This table holds maximum shift of a host atom, defect formation energy and outward shift of the neighbours of 14 silicon vacancies, all worked out by calculation in SevenNet 0.13.0 with SevenNet-0.

\begin{tabular}{lrrrrr}
\hline
crystal & crystal structure & defect & max. shift of a host atom (Å) & defect formation energy (eV) & mean outward shift of neighbours (Å) \\
\hline
Si11Ge & P3m1 & Si vacancy (site 1 of 11), cell of 47 atoms & 0.69 & 2.40 & 0.5 \\
Si4SnC5 & R3m & Si vacancy (site 2 of 4), cell of 39 atoms & 0.17 & 8.46 & 0.2 \\
SiC & P6\_3mc & Si vacancy (site 2 of 2), cell of 31 atoms & 0.18 & 8.02 & 0.1 \\
CoNi2Si6 & P-3m1 & Si vacancy (next to 1 Co and 3 Ni), cell of 35 atoms & 0.16 & 0.64 & 0.1 \\
Si2GeN4 & Cc & Si vacancy (site 1 of 2), cell of 27 atoms & 0.24 & 10.36 & 0.1 \\
SiGeN2O & Cm & Si vacancy, cell of 29 atoms & 0.30 & 12.42 & 0.1 \\
NiPtSi2 & Pmc2\_1 & Si vacancy (next to 4 Ni, 2 Pt and 2 Si), cell of 31 atoms & 0.16 & 1.05 & 0.0 \\
RuSi & P2\_13 & Si vacancy, cell of 31 atoms & 0.09 & 1.75 & 0.0 \\
Ta2Si & I4/mcm & Si vacancy, cell of 23 atoms & 0.10 & 2.87 & 0.0 \\
Si3Ge & R3 & Si vacancy (site 3 of 5), cell of 23 atoms & 0.23 & 2.37 & -0.2 \\
Si7Ge & R3m & Si vacancy (site 6 of 7), cell of 31 atoms & 0.37 & 2.31 & -0.2 \\
Si2Ge3Sn & P3m1 & Si vacancy (site 2 of 2), cell of 23 atoms & 0.30 & 1.25 & -0.2 \\
Si4GeSn & C222\_1 & Si vacancy (next to 2 Ge and 2 Sn), cell of 23 atoms & 0.35 & 0.77 & -0.3 \\
SiGe3 & R-3m & Si vacancy, cell of 71 atoms & 0.33 & 1.60 & -0.3 \\
\hline
\end{tabular}

In this set, the maximum shift of a host atom does not follow the outward shift of the neighbours in any clear way. Of the crystals listed, the Si vacancy in Si11Ge has the largest maximum shift of a host atom (0.69 Å). The smallest belongs to the Si vacancy in RuSi (0.09 Å). The defects are neutral. Their energies are for atoms exchanged with the pure elements.